### Density of states near the Fermi level, mean nearest-neighbour distance and work function of films that contain phosphorus

The following data cover 12 films that contain phosphorus. For each crystal they give the density of states near the Fermi level, mean nearest-neighbour distance and work function, calculated with PBEsol in GPAW 26.7.0.

| crystal | crystal structure | film | DOS within 0.2 eV of the Fermi level (states/eV per atom) | mean nearest-neighbour distance (Å) | work function (eV) |
|---|---|---|---|---|---|
| NbAsP(100) | C2/m | 7.9 Å | 0.42 | 2.4241 | 3.809 |
| Mn2AsP(010) | Pmc2_1 | 5.9 Å | 0.81 | 2.2431 | 3.820 |
| TaP(11-20) | WC type | 11.5 Å | 0.43 | 2.4906 | 4.221 |
| CeIr2P2(100) | P4/nmm | 4.1 Å | 1.19 | 2.4079 | 4.347 |
| ScP(001) | rock salt | 15.8 Å | 0.13 | 2.5999 | 4.529 |
| ZrVP(100) | Pnma | 6.6 Å | 0.76 | 2.4727 | 4.602 |
| ZrCu2P2(0001) | P-3m1 | 12.2 Å | 0.18 | 2.3239 | 4.623 |
| InP(110) | rock salt | 9.7 Å | 0.54 | 2.6558 | 4.670 |
| TaVP2(100) | Imm2 | 8.0 Å | 0.84 | 2.3673 | 4.779 |
| SnP(100) | I4mm | 5.7 Å | 0.69 | 2.5826 | 4.818 |
| Co2AsP(010) | Pmn2_1 | 15.6 Å | 0.64 | 2.2348 | 4.843 |
| AlBP2(100) | C2/m | 17.7 Å | 0.16 | 2.0047 | 5.261 |

The density of states near the Fermi level and the mean nearest-neighbour distance do not appear to be related in any clear way in these data. The density of states near the Fermi level ranges from 0.13 states/eV per atom for ScP(001) to 1.19 states/eV per atom for CeIr2P2(100).